Calculations with PBEsol in GPAW were carried out for 16 point defects in crystals that contain arsenic. The resulting substitution energy and maximum gap near the Fermi level are summarized in the table.

```
crystal,crystal structure,defect,substitution energy (eV),max. gap near the Fermi level (eV)
Al4GaAs5,Imm2,"S-doped, cell of 30 atoms",0.1,1.32
Au3AsS3,R3c,"Zn-doped, cell of 28 atoms",0.4,0.91
AlGa3Sb2As2,P-4m2,"Be-doped, cell of 32 atoms",0.5,0.41
Al2In3AsP4,Cm,"Zn-doped, cell of 30 atoms",0.6,1.17
Al2In2Sb3As,Pmm2,"Ti-doped, cell of 32 atoms",0.7,0.35
SbAs3Te5Se,P1,"P-doped, cell of 30 atoms",0.7,0.30
Al3In5As4P4,Cm,"Cd-doped, cell of 32 atoms",0.8,0.51
Al6Sb5As,Pm,"Ge-doped, cell of 24 atoms",0.8,0.69
Mg3AsP,Pmm2,"Al-doped, cell of 30 atoms",0.9,1.09
AlGa2As3,Imm2,"Te-doped, +0.75% biaxial strain in the (001) plane, cell of 30 atoms",1.0,0.78
AlAs,zinc blende,"Te-doped, cell of 32 atoms",1.1,1.12
GaAlAs2,P3m1,"Ge-doped, cell of 36 atoms",1.2,0.39
Tl3AsS3,R3m,"Se-doped, cell of 28 atoms",1.3,0.32
Al2InAs3,C222,"Ge-doped, cell of 24 atoms",1.5,0.76
AlInAs2,P-4m2,"Ge-doped, cell of 32 atoms",1.6,0.32
Al2AsP,R3m,"Bi-doped, cell of 52 atoms",1.6,1.10
```

A clear correlation between substitution energy and maximum gap near the Fermi level is not found in the present data.

Only neutral defects are considered, with energies referred to the pure elements as the source and sink of atoms.